### Minimum direct gap and mean nearest-neighbour distance for a set of films that contain phosphorus

Calculations with r2SCAN+rVV10 in the unnamed code gave the minimum direct gap and mean nearest-neighbour distance of 11 films that contain phosphorus, which are listed here.

| crystal | crystal structure | film | minimum direct gap (eV) | mean nearest-neighbour distance (Å) |
|---|---|---|---|---|
| BP(110) | zinc blende | 20.9 Å | 1.645 | 1.95 |
| Al3GaP2N2(11-20) | P3m1 | 5.2 Å | 1.792 | 2.02 |
| Li3PS4(100) | I-42m | 8.3 Å | 2.424 | 2.15 |
| CoP2(010) | P2_1/c | 11.1 Å | 0.447 | 2.16 |
| BeCdSn2P4(100) | I-4 | 14.2 Å | 0.310 | 2.31 |
| GaP(110) | zinc blende | 7.8 Å | 2.098 | 2.33 |
| Al4SbAsP2(11-20) | R3m | 4.0 Å | 2.284 | 2.35 |
| LaZnPO(100) | P4/nmm | 12.0 Å | 1.387 | 2.35 |
| AlGaIn3P5(010) | Cm | 4.0 Å | 2.193 | 2.35 |
| ZnSnAsP(010) | Cc | 4.1 Å | 1.564 | 2.38 |
| SrCaCu2P2(11-20) | P-3m1 | 4.0 Å | 1.164 | 2.42 |

The mean nearest-neighbour distance and the minimum direct gap show no clear relation in this table. Of the crystals listed, SrCaCu2P2(11-20) has the largest mean nearest-neighbour distance (2.42 Å) and BP(110) the smallest mean nearest-neighbour distance (1.95 Å). The mean nearest-neighbour distance of Li3PS4(100) (2.15 Å) is close to that of CoP2(010) (2.16 Å), whereas the minimum direct gap differs markedly, at 2.424 eV and 0.447 eV.